### Table of Young's modulus, volume per atom and maximum zone-centre phonon frequency without LO shift for crystals of space group Pmm2

This table holds Young's modulus, volume per atom and maximum zone-centre phonon frequency without LO shift for 10 crystals of space group Pmm2. The values come from PET-MAD-S 1.6 calculations run in UPET 0.3.1.

```
crystal     Young's modulus (GPa)  volume per atom (Å³)  max. phonon at Γ, no LO shift (cm⁻¹)
TaNb3Bi4                    162.6                  23.0                                227.66
WMoN2                       313.4                  10.1                                577.44
GaIn3Sb3As                   61.4                  31.7                                221.10
Nb3AlPtMo3                  250.7                  16.3                                321.86
CuAg2Sn                      64.9                  17.3                                174.42
Ti4V3MoN4                   250.9                  11.7                                731.90
BaCaAg2Si2                   54.3                  25.4                                311.45
Cu3AsP                       76.0                  16.0                                363.59
BaCaCu2Si2                   66.9                  22.8                                328.15
AlIn3SbAs3                   64.8                  28.6                                321.94
```

The highest Young's modulus in the table belongs to WMoN2, at 313.4 GPa. At the other end is BaCaAg2Si2, with 54.3 GPa. The Young's modulus and the volume per atom tend to move in opposite directions: a higher Young's modulus usually comes with a smaller volume per atom.

TaNb3Bi4 and CuAg2Sn go against this. The Young's modulus is 162.6 GPa for TaNb3Bi4 and 64.9 GPa for CuAg2Sn, while the volume per atom is 23.0 Å³ for TaNb3Bi4 and 17.3 Å³ for CuAg2Sn, so TaNb3Bi4 has the larger volume per atom despite its higher Young's modulus. With a Young's modulus of 64.9 GPa for CuAg2Sn and 64.8 GPa for AlIn3SbAs3, the two are close in Young's modulus. Their volumes per atom, 17.3 Å³ and 28.6 Å³, are clearly apart.